### A look at films with (110) faces through their minimum direct gap, ionisation energy and electron affinity

Using VASP 6.6.1 and the PBE+D3(BJ) method, we computed the minimum direct gap, ionisation energy and electron affinity for 10 films with (110) faces, and the table gathers them in one place. The crystal structures used here had been relaxed beforehand with a different method, PBE.

| crystal | crystal structure | film | minimum direct gap (eV) | ionisation energy (eV) | electron affinity (eV) |
|---|---|---|---|---|---|
| Na2ClF(110) | P4/mmm | 13.3 Å | 5.0 | 6.69 | 1.7 |
| Li3As(110) | Fm-3m | 19.5 Å | 1.2 | 3.93 | 2.8 |
| AlN(110) | zinc blende | 9.3 Å | 2.8 | 5.66 | 3.1 |
| AgGaS2(110) | I-42d | 4.1 Å | 2.6 | 6.33 | 3.9 |
| AlCuTe2(110) | I-42d | 8.6 Å | 1.3 | 5.02 | 4.0 |
| GaAs(110) | zinc blende | 14.2 Å | 0.7 | 4.89 | 4.2 |
| LiBiI4(110) | Imma | 12.5 Å | 2.0 | 6.23 | 4.3 |
| InAs(110) | zinc blende | 13.1 Å | 0.5 | 4.85 | 4.4 |
| CdSe(110) | zinc blende | 13.2 Å | 1.1 | 5.71 | 4.6 |
| HgSe(110) | zinc blende | 8.9 Å | 0.6 | 5.36 | 4.8 |

Of all the crystals in the table, HgSe(110) has the largest electron affinity, at 4.8 eV, and Na2ClF(110) has the smallest, at 1.7 eV. As a rule of thumb, the electron affinity runs against the minimum direct gap here. A crystal whose minimum direct gap is larger mostly has an electron affinity that is smaller. The tendency does not hold everywhere. Compared with Li3As(110), AgGaS2(110) has a larger minimum direct gap (2.6 eV against 1.2 eV) but a larger electron affinity (3.9 eV against 2.8 eV).